Results for elemental crystals: bulk modulus, density of states near the Fermi level, Fermi velocity and volume per atom

The bulk modulus, density of states near the Fermi level, Fermi velocity and volume per atom of 13 elemental crystals were computed at the PBE level with ABINIT 10.8.3. The table below gives the results.

\begin{tabular}{lrrrr}
\hline
crystal & bulk modulus (GPa) & DOS within 0.2 eV of the Fermi level (states/eV per atom) & mean Fermi velocity (×10⁵ m/s) & volume per atom (Å³) \\
\hline
Rb (bcc) & 3 & 0.9 & 7.340 & 91.26 \\
K (bcc) & 4 & 0.7 & 8.368 & 73.86 \\
Na (bcc) & 8 & 0.5 & 10.873 & 37.13 \\
Ba (bcc) & 9 & 1.3 & 3.711 & 63.89 \\
In (I4/mmm) & 35 & 0.5 & 14.416 & 27.48 \\
Sn (Pm-3m) & 46 & 0.6 & 13.256 & 29.51 \\
Ge (Pm-3m) & 68 & 0.5 & 14.102 & 19.93 \\
Al (hcp) & 75 & 0.4 & 15.129 & 16.63 \\
Ti (fcc) & 107 & 1.7 & 3.367 & 17.40 \\
Au (fcc) & 140 & 0.3 & 13.260 & 18.03 \\
Ta (bcc) & 195 & 1.3 & 5.872 & 18.28 \\
W (bcc) & 304 & 0.4 & 8.014 & 16.13 \\
Re (fcc) & 364 & 0.9 & 7.226 & 14.99 \\
\hline
\end{tabular}

The volume per atom mostly fell as the bulk modulus rose across the table. Against this, Ta had a higher bulk modulus than Al (195 GPa and 75 GPa), while its volume per atom was larger (18.28 Å³ and 16.63 Å³). Across the table, the bulk modulus ranged from 3 GPa for Rb to 364 GPa for Re.